The numbers below are calculated, not measured. They give band gaps for 9 crystals with the wurtzite structure, from WC runs in PySCF 2.15.1. The structures were relaxed first, with PBE. These calculations used them as they were. The mean atomic mass follows from the formula alone. The calculations don't give it.

| crystal | mean atomic mass (u) | band gap (eV) |
|---|---|---|
| MgO | 20.15 | 3.0 |
| AlN | 20.49 | 4.2 |
| GaN | 41.87 | 1.6 |
| SiGe | 50.36 | 0.3 |
| MgSe | 51.64 | 2.3 |
| NbN | 53.46 | 0.0 |
| InN | 64.41 | 0.0 |
| InP | 72.90 | 0.4 |
| InSb | 118.29 | 0.0 |

In AlN 4.2 eV, GaN 1.6 eV, InN 0.0 eV, one element is replaced by the next one down its group. Each step lowers the band gap. If you sort by band gap, the mean atomic mass mostly drops as you go. A larger band gap tends to mean a lower mean atomic mass. It doesn't hold for every pair. InP has a band gap of 0.4 eV and NbN one of 0.0 eV. Still, the mean atomic mass of InP (72.90 u) is higher than that of NbN (53.46 u). I split the table. The 3 crystals that contain indium average 0.1 eV in band gap. The remaining ones average 1.9 eV.